## Mean nearest-neighbour distance, density and formation energy of crystals that contain tellurium

The table lists the mean nearest-neighbour distance, density and formation energy of 11 crystals that contain tellurium, calculated with PBE in GPAW.

| crystal | mean nearest-neighbour distance (Å) | density (g/cm³) | formation energy (eV/atom) |
|---|---|---|---|
| CaCuTeO (Pmmm) | 2.396 | 4.4 | -0.696 |
| ZnSiTe3 (R3c) | 2.709 | 5.9 | 0.034 |
| Ge3PbTe2SeS (Pmm2) | 2.781 | 6.1 | -0.209 |
| Zn2Hg2TeSe3 (Fmm2) | 2.576 | 6.6 | -0.419 |
| TiWSnTe6 (Cm) | 2.785 | 7.1 | -0.241 |
| HgCdTe2 (P-6m2) | 2.822 | 6.6 | -0.180 |
| Zn4TeSe3 (P3m1) | 2.504 | 5.2 | -0.627 |
| SnPb4Te2SeS2 (Imm2) | 3.000 | 7.3 | -0.424 |
| GaTlTe2 (I4/mcm) | 2.877 | 6.8 | -0.368 |
| SiTe2 (I-42d) | 2.545 | 4.5 | -0.048 |
| YTe (rock salt) | 3.079 | 6.2 | -1.323 |

The data show no evident relation between the mean nearest-neighbour distance and the formation energy.